The values of densities of states near the Fermi level shown here for 14 crystals of three elements were obtained from calculations with TPSS, run in Quantum ESPRESSO. The crystal structures used here had been relaxed beforehand with PBE. The mean atomic mass depends only on the formula of a crystal and is therefore not part of the calculated results.

```
crystal  structure  DOS within 0.2 eV of the Fermi level (states/eV per atom)  mean atomic mass (u)
CrMoB8        C2/m                                                        0.1                  23.4
CdHgO2      P4/mmm                                                        0.2                  86.2
FeIrP         Amm2                                                        0.3                  93.0
FeCoP         Amm2                                                        0.4                  48.6
ZrNiP2      P4/nmm                                                        0.4                  53.0
Zn2NiPd     P4/mmm                                                        0.4                  74.0
TiPdSi2     Pmn2_1                                                        0.4                  52.6
Fe3CoB4         Pm                                                        0.6                  33.7
FeNiPt2     P4/mmm                                                        0.7                 126.2
V2PC        P4/mmm                                                        0.8                  36.2
CdNi3C       Pm-3m                                                        0.8                  60.1
ZrNbF6       Fm-3m                                                        1.1                  37.3
MnCo2Ni       Pmma                                                        1.1                  57.9
La2CoNi        R3m                                                        1.2                  98.9
```

Of all the entries, La2CoNi reaches the highest density of states near the Fermi level and CrMoB8 the lowest, with 1.2 states/eV per atom and 0.1 states/eV per atom respectively. Within this set, there is no evident tendency linking mean atomic mass with density of states near the Fermi level.